**Crystals of space group Cmcm that contain oxygen: density and formation energy**

For each of 10 crystals of space group Cmcm that contain oxygen, the table gives the density and formation energy as calculated with r2SCAN in the unnamed code.

```
crystal  density (g/cm³)  formation energy (eV/atom)
CaTeO4             4.200                       −1.79
CaPdS2O            4.301                       −1.05
SrNiS2O            4.389                       −1.30
SrPdS2O            4.864                       −1.15
MgGe2O5            4.900                       −2.06
BaPdS2O            5.293                       −1.20
ZnGe2O5            5.656                       −1.68
SrLa2O4            5.856                       −3.41
BaZnO2             6.291                       −2.26
GdYCuO4            7.080                       −2.91
```

Where the formation energy is higher, the density is mostly lower. SrPdS2O and CaTeO4 run against this: SrPdS2O has the higher formation energy (−1.15 eV/atom against −1.79 eV/atom), yet its density is higher, 4.864 g/cm³ against 4.200 g/cm³. Splitting the table, the 4 crystals that contain sulfur give a mean density of 4.712 g/cm³, and the rest give 5.664 g/cm³. Calculations of this kind do not show whether all of these crystals can be made, and some exist only on paper.